## Results for films with (11-20) faces that contain nitrogen: surface energy and density of states near the Fermi level

The following 20 films with (11-20) faces that contain nitrogen are shown with surface energy and density of states near the Fermi level. The calculations used r2SCAN and were run in VASP.

| crystal | crystal structure | film | surface energy (J/m²) | DOS within 0.2 eV of the Fermi level (states/eV per atom) |
|---|---|---|---|---|
| NbAlN2(11-20) | R-3m | 7.2 Å | 2.949 | 0.31 |
| Hf2CN(11-20) | R-3m | 6.4 Å | 3.428 | 0.33 |
| Ta2CN(11-20) | P3m1 | 4.8 Å | 1.561 | 0.36 |
| TiAlN2(11-20) | R-3m | 7.2 Å | 3.056 | 0.38 |
| Zr3NbC2N2(11-20) | R-3m | 4.8 Å | 3.221 | 0.41 |
| YNbN2(11-20) | P6_3/mmc | 4.7 Å | 2.411 | 0.43 |
| Zr2Ti2C3N(11-20) | R-3m | 6.3 Å | 3.026 | 0.43 |
| HfTaN2(11-20) | P-6m2 | 9.0 Å | 2.505 | 0.43 |
| Ba2N(11-20) | R-3m | 7.8 Å | 0.237 | 0.45 |
| WN(11-20) | WC type | 8.5 Å | 1.831 | 0.46 |
| TaMoCN(11-20) | P-6m2 | 5.8 Å | 2.612 | 0.46 |
| Hf2TiCN2(11-20) | P3m1 | 4.7 Å | 3.442 | 0.48 |
| ZrHfTiN3(11-20) | P3m1 | 7.8 Å | 2.856 | 0.48 |
| NbN(11-20) | WC type | 7.3 Å | 3.174 | 0.53 |
| Ta2N(11-20) | P-31m | 10.5 Å | 3.373 | 0.54 |
| Hf3N2(11-20) | R-3m | 6.4 Å | 2.720 | 0.64 |
| VMoN2(11-20) | P-6m2 | 4.2 Å | 2.902 | 0.71 |
| ScCu2N2Cl(11-20) | P-6m2 | 4.8 Å | 0.705 | 0.74 |
| NbWCN(11-20) | P3m1 | 4.4 Å | 3.477 | 0.74 |
| TaNbN2(11-20) | P-6m2 | 4.4 Å | 3.333 | 0.79 |

The density of states near the Fermi level is highest for TaNbN2(11-20) (0.79 states/eV per atom) and lowest for NbAlN2(11-20) (0.31 states/eV per atom). The density of states near the Fermi level does not follow the surface energy in any clear way. NbAlN2(11-20) and VMoN2(11-20) nearly match in surface energy, at 2.949 J/m² and 2.902 J/m². They differ clearly in density of states near the Fermi level, at 0.31 states/eV per atom and 0.71 states/eV per atom.